# Mean nearest-neighbour distance and density across crystals that contain sulfur

Calculations with PET-OMAD-S in UPET 0.3.1 supplied the mean nearest-neighbour distance and density for the 9 crystals that contain sulfur listed here. The column for mean atomic mass stands apart from the others, since it is obtained from the formula alone.

```
crystal      structure  mean nearest-neighbour distance (Å)  density (g/cm³)  mean atomic mass (u)
Pb6SeS5           C2/m                               2.9442             7.84                 123.5
Sn4SeS3           R-3m                               2.8846             5.56                  81.2
SnSeS               C2                               2.6230             5.20                  76.6
NiSbS            P2_13                               2.3991             7.02                  70.8
NaCu3Ru2S6        C2/m                               2.2123             4.41                  50.7
CaMoS2Cl         I-4m2                               2.4503             3.34                  47.1
Zn3Be2Se2S3        R3m                               2.2590             4.24                  46.8
AlCuS2            R-3m                               2.1873             3.53                  38.7
CsLi3S2          P-3m1                               2.4838             1.93                  36.3
```

Among these crystals, Pb6SeS5 has the largest mean nearest-neighbour distance, at 2.9442 Å, and AlCuS2 the smallest, at 2.1873 Å. A larger mean nearest-neighbour distance usually goes along with a higher mean atomic mass, although the pattern is not strict. One departure from the rule concerns CsLi3S2 and NaCu3Ru2S6. Although CsLi3S2 has the larger mean nearest-neighbour distance (2.4838 Å, compared with 2.2123 Å), its mean atomic mass of 36.3 u is lower than the 50.7 u of NaCu3Ru2S6.